The values below are calculated, not measured. They give the density of states near the Fermi level and maximum atomic spin moment of 11 films that contain silicon, from r2SCAN runs in VASP 6.6.1. Before these calculations, all structures had been relaxed with PBEsol.

| crystal | crystal structure | film | DOS within 0.2 eV of the Fermi level (states/eV per atom) | max. spin moment of an atom (μB) |
|---|---|---|---|---|
| LaMn2Si2(101) | I4/mmm | 11.1 Å | 0.68 | 3.3 |
| CoRuSi2(001) | P2_1 | 9.2 Å | 0.40 | 0.6 |
| Fe2Si(11-20) | P-3m1 | 7.8 Å | 0.73 | 2.8 |
| Hf3TiTa2Si4(100) | – | 14 Å, Ti at the surface | 0.53 | 0.5 |
| VMo2Si5Ge(010) | Cm | 6.8 Å | 0.47 | 1.5 |
| Mn2RuSi(110) | F-43m | 8.1 Å | 0.69 | 3.7 |
| ZrFe2Si2(100) | I4/mmm | 3.8 Å | 0.58 | 2.2 |
| CdCoIrSi(110) | P4mm | 8.0 Å | 0.41 | 1.2 |
| NbCrSi4(0001) | – | 9 Å, Cr at the surface | 0.58 | 3.1 |
| MnFeSi4(110) | – | 8 Å, Mn at the surface | 0.50 | 3.1 |
| CrFeSi4(110) | – | 8 Å, Cr at the surface | 0.61 | 3.1 |

Crystals with a larger maximum atomic spin moment mostly have a higher density of states near the Fermi level as well. There are exceptions. ZrFe2Si2(100) and MnFeSi4(110) are a counterexample. With 3.1 μB against 2.2 μB, MnFeSi4(110) has the larger maximum atomic spin moment. But its density of states near the Fermi level is lower: 0.50 states/eV per atom, against 0.58 states/eV per atom for ZrFe2Si2(100). Compare LaMn2Si2(101) with Fe2Si(11-20) as well. Their maximum atomic spin moments are 3.3 μB and 2.8 μB, so the maximum atomic spin moment of LaMn2Si2(101) is larger. Their densities of states near the Fermi level are 0.68 states/eV per atom and 0.73 states/eV per atom. The density of states near the Fermi level of LaMn2Si2(101) is thus lower, which again goes against the trend. Of all crystals here, Mn2RuSi(110) has the largest maximum atomic spin moment. Its value is 3.7 μB. The smallest maximum atomic spin moment belongs to Hf3TiTa2Si4(100), with 0.5 μB.